**Crystals that contain oxygen: band gap and Debye temperature**

The table lists band gap and Debye temperature for 12 crystals that contain oxygen, calculated with PBE+D3 in SIESTA.

| crystal | band gap (eV) | elastic Debye temperature (K) |
|---|---|---|
| Ba2ZnHgO4 (P4/mmm) | 0.00 | 196.76 |
| In2Ag3BiO6 (C2/m) | 1.73 | 228.81 |
| LiAuO (I4/mmm) | 0.95 | 230.22 |
| Zn3CdO4 (P3m1) | 0.28 | 319.14 |
| ZnO (wurtzite) | 0.96 | 351.31 |
| CdSnO3 (R32) | 0.20 | 377.08 |
| LiBiO3 (R-3c) | 0.33 | 396.39 |
| AlGa2InO6 (R3) | 2.35 | 590.18 |
| GeO2 (P4_2/mnm) | 0.71 | 652.57 |
| LaAlO3 (cubic perovskite) | 3.48 | 683.16 |
| SiCO4 (C222_1) | 6.50 | 695.65 |
| MgZnAl4O8 (F-43m) | 4.43 | 754.30 |

- Of all entries, MgZnAl4O8 reaches the highest Debye temperature (754.30 K), while Ba2ZnHgO4 has the lowest (196.76 K).
- A higher Debye temperature tends to go with a larger band gap in this set.
- The trend breaks for CdSnO3 and In2Ag3BiO6. Although the Debye temperature of CdSnO3 is higher, at 377.08 K against 228.81 K, its band gap of 0.20 eV is smaller than the 1.73 eV of In2Ag3BiO6.
- Mean Debye temperature: 675.88 K for the 3 entries that contain aluminium, 383.10 K for the rest.
- The Debye temperature barely differs between LaAlO3 (683.16 K) and SiCO4 (695.65 K). The band gap does: 3.48 eV against 6.50 eV.